For 14 crystals that contain yttrium, the band gaps were calculated with PW91, using VASP. The results are collected in the table that follows. Relaxation of the crystal structures preceded these calculations and was carried out with PBEsol. The mean atomic mass in the table is not a result of the calculations. It follows directly from the chemical formula.

| crystal | band gap (eV) | mean atomic mass (u) |
|---|---|---|
| YScAl2O6 (P2_1/c) | 3.37 | 28 |
| YSc4InN6 (Pm) | 0.53 | 39 |
| YNbO4 (P2/c) | 3.37 | 41 |
| Y3AlN4 (Cmmm) | 0.41 | 44 |
| Y3AlN4 (I4/mmm) | 0.49 | 44 |
| Y2HfSiO7 (Cm) | 4.79 | 45 |
| Y2HfTiO7 (Cm) | 4.21 | 47 |
| La2YAlO6 (P4/mmm) | 1.82 | 49 |
| Y2HfGeO7 (Cm) | 4.36 | 49 |
| Y2ZrHfO7 (Cm) | 4.52 | 51 |
| YAlAsN (P3m1) | 1.71 | 51 |
| YTaO4 (P2/c) | 4.03 | 56 |
| Y2SeO2 (I4/mmm) | 2.21 | 58 |
| YInN2 (P4/mmm) | 0.00 | 58 |

- The band gap ranges from 0.00 eV for YInN2 to 4.79 eV for Y2HfSiO7.
- The band gap does not appear to follow the mean atomic mass in any recognisable way here.
- Separating out the 9 crystals that contain oxygen gives an average band gap of 3.63 eV for this group and 0.63 eV for all others.